Point defects in crystals that contain tin: density of states near the Fermi level, change in volume per atom and distance to the site's neighbours

The values in the following table are the density of states near the Fermi level, change in volume per atom and distance to the site's neighbours of 18 point defects in crystals that contain tin. I obtained them from PBEsol calculations carried out in VASP.

| crystal | crystal structure | defect | DOS within 0.4 eV of the Fermi level (states/eV per atom) | change in volume (%) | mean distance to neighbours (Å) |
|---|---|---|---|---|---|
| Si4Ge2SnC3 | P3m1 | As-doped, cell of 30 atoms | 0.221 | 5.1 | 2.318 |
| Cu3Sn | P6_3/mmc | 25% Pb | 0.285 | 1.9 | 2.773 |
| GeSn | P3m1 | Bi-doped, cell of 24 atoms | 0.187 | 1.5 | 2.890 |
| SiSn | R3m | Bi-doped, cell of 32 atoms | 0.186 | 0.7 | 2.869 |
| Rh2IrSn | I4/mmm | Ag-doped, cell of 32 atoms | 0.853 | 0.6 | 2.827 |
| Sn | I4_1/amd | 3.12% Pb | 0.507 | 0.6 | 3.140 |
| Si5GeSn2 | R3m | 20% Ga | 0.171 | 0.5 | 2.623 |
| Si3Ge4Sn3C2 | Pmm2 | 12.5% As | 0.166 | 0.4 | 2.522 |
| MnNi2Sn | Heusler | 12.5% In | 0.657 | 0.0 | 2.603 |
| Si3Ge2Sn5 | R3m | 6.67% Tl | 0.194 | −0.1 | 2.715 |
| CuAu2Sn3 | P-3m1 | 25% Ag | 0.348 | −0.1 | 2.793 |
| Mg2Sn | antifluorite | Al-doped, cell of 24 atoms | 0.181 | −0.7 | 2.835 |
| Si2GeSnC2 | P3m1 | Ga-doped, cell of 24 atoms | 0.130 | −0.8 | 2.307 |
| Cu2AgSn | Amm2 | 25% As | 0.275 | −1.3 | 2.817 |
| NiCuAgSn | F-43m | Al-doped, cell of 32 atoms | 0.398 | −1.4 | 2.572 |
| SiSn2Pb | Pmm2 | 25% In | 0.205 | −1.8 | 2.708 |
| MgSnSb2 | R3m | 14.3% Cu | 0.274 | −2.4 | 2.498 |
| Si3Ge3Sn4 | Imm2 | 25% As | 0.247 | −3.0 | 2.502 |

The highest density of states near the Fermi level in the table belongs to Ag-doped Rh2IrSn (0.853 states/eV per atom), the lowest to Ga-doped Si2GeSnC2 (0.130 states/eV per atom). Between distance to the site's neighbours and density of states near the Fermi level there is no evident link in these data.